Point defects in crystals that contain silicon compared by distance to the site's neighbours, gap between filled and empty levels, maximum atomic spin moment and change in volume per atom

For 7 point defects in crystals that contain silicon, the distance to the site's neighbours, gap between filled and empty levels, maximum atomic spin moment and change in volume per atom were calculated with PBEsol using VASP 6.6.1, and the results are collected below.

```
crystal    crystal structure                      defect  mean distance to neighbours (Å)  gap between filled and empty levels (eV)  max. spin moment of an atom (μB)  change in volume (%)
CaFeSi2O6               C2/c                     8.33% N                           1.6605                                       0.2                               3.8                 0.213
Sc2Si2O7                C2/m  Ti-doped, cell of 33 atoms                           2.0618                                       0.3                               0.8                -0.833
Si                   diamond  Co-doped, cell of 32 atoms                           2.2194                                       0.0                               0.5                -1.292
SiSeS                     P1                     12.5% P                           2.2490                                       0.4                               0.3                -1.739
SnSiO4                  Cmmm   B-doped, cell of 24 atoms                           1.9331                                       0.0                               0.3                 3.041
Li2BeSiO4             C222_1                     12.5% F                           1.6910                                       0.6                               0.3                 5.554
SiO2                    C2/c  Ga-doped, cell of 24 atoms                           1.8125                                       0.0                               0.2                 5.616
```

In this table, the gap between filled and empty levels and the change in volume per atom show no clear relation.